## Ionisation energy, electron affinity and band gap across films with (0001) faces

For 9 films with (0001) faces, we calculated the ionisation energy, electron affinity and band gap. The calculations used LDA and were carried out in GPAW.

| crystal | crystal structure | film | ionisation energy (eV) | electron affinity (eV) | band gap (eV) |
|---|---|---|---|---|---|
| LuOF(0001) | R-3m | 18.6 Å | 6.86 | 2.248 | 4.616 |
| Bi(0001) | R-3m | 3.8 Å | 4.94 | 4.464 | 0.471 |
| MgSnO3(0001) | R-3 | 18.6 Å | 6.32 | 3.306 | 3.009 |
| Sn(0001) | P6_3/mmc | 3.8 Å, H-capped | 5.02 | 4.286 | 0.730 |
| In2O3(0001) | R-3c | 9.6 Å | 6.73 | 5.225 | 1.500 |
| SiSn(0001) | R-3m | 6.9 Å, H-capped | 4.80 | 4.111 | 0.693 |
| Ag3AuS2(0001) | R32 | 11.0 Å | 5.84 | 5.135 | 0.704 |
| K3P(0001) | P6_3/mmc | 9.7 Å | 2.29 | 1.991 | 0.295 |
| Si15Sb2N18(0001) | – | 7 Å, Sb at the surface | 5.42 | 3.916 | 1.507 |

The ionisation energy and the electron affinity do not follow each other in any obvious way. The electron affinity spans a range from 1.991 eV for K3P(0001) to 5.225 eV for In2O3(0001). Take LuOF(0001) and In2O3(0001). Their ionisation energy is almost equal, at 6.86 eV and 6.73 eV. Yet the electron affinity is 2.248 eV for one and 5.225 eV for the other.